Computed values for point defects in crystals that contain carbon: maximum shift of a host atom and maximum gap near the Fermi level

The table covers 7 point defects in crystals that contain carbon. Its columns give the maximum shift of a host atom and maximum gap near the Fermi level, as calculated with rev-vdW-DF2 in VASP 6.6.1.

| crystal | crystal structure | defect | max. shift of a host atom (Å) | max. gap near the Fermi level (eV) |
|---|---|---|---|---|
| H6C6Br3N | P2_1/m | C vacancy (site 6 of 6), cell of 31 atoms | 0.85 | 2.3 |
| BiC2O3 | C2/m | C vacancy, cell of 35 atoms | 0.98 | 1.7 |
| SiC | P-6m2 | Si-on-C antisite (site 1 of 2), cell of 36 atoms | 0.79 | 1.1 |
| MnC2S2N2 | P-1 | N-on-C antisite, cell of 28 atoms | 0.54 | 0.5 |
| GeSiC2 | R3m | Si vacancy, cell of 27 atoms | 0.27 | 0.4 |
| GeC | P6_3/mmc | He interstitial, cell of 37 atoms | 0.40 | 0.3 |
| C | R-3m | H interstitial, −0.75% biaxial strain in the (0001) plane, cell of 33 atoms | 0.30 | 0.3 |

The table shows a tendency. The larger the maximum shift of a host atom, the larger the maximum gap near the Fermi level, in most cases. Compare the He interstitial in GeC and the Si vacancy in GeSiC2. The maximum shift of a host atom is 0.40 Å for the He interstitial in GeC and 0.27 Å for the Si vacancy in GeSiC2. The maximum gap near the Fermi level is 0.3 eV for the He interstitial in GeC and 0.4 eV for the Si vacancy in GeSiC2. So the He interstitial in GeC has the larger maximum shift of a host atom but the smaller maximum gap near the Fermi level. The C vacancy in BiC2O3 has the largest maximum shift of a host atom in the table (0.98 Å). The smallest belongs to the Si vacancy in GeSiC2 (0.27 Å).